### Computed transverse speed of sound, longitudinal speed of sound and shear modulus for a set of crystals of space group P4/mmm

The table lists the transverse speed of sound, longitudinal speed of sound and shear modulus of 12 crystals of space group P4/mmm. We calculate all values with PET-OMat-S in UPET.

```
crystal    transverse speed of sound (km/s)  longitudinal speed of sound (km/s)  shear modulus (GPa)
MnSi2                                 4.183                                 7.7                80.81
TaNbW2                                1.975                                 4.5                60.74
InNi2Sb                               1.107                                 3.6                11.05
ScAl2GaN4                             5.700                                 9.4               156.60
Fe6CoNi                               3.068                                 5.7                76.68
Al5RhMo2                              3.348                                 6.4                66.14
TaCo2Ir                               3.159                                 5.5               154.81
TiCrN2                                4.806                                 8.2               132.70
CsSnBrCl2                             1.587                                 3.0                 8.97
FeRu                                  3.512                                 5.2               131.48
Al3Cu                                 2.648                                 5.6                28.29
AgMo                                  2.094                                 4.6                45.39
```

A higher longitudinal speed of sound mostly goes with a higher transverse speed of sound in this set. Compared with FeRu, Fe6CoNi has a higher longitudinal speed of sound (5.7 km/s against 5.2 km/s), yet a lower transverse speed of sound (3.068 km/s against 3.512 km/s), contrary to the trend. We split the table into the 3 crystals that contain aluminium and the others. Their mean longitudinal speed of sound is 7.1 km/s and 5.3 km/s, respectively.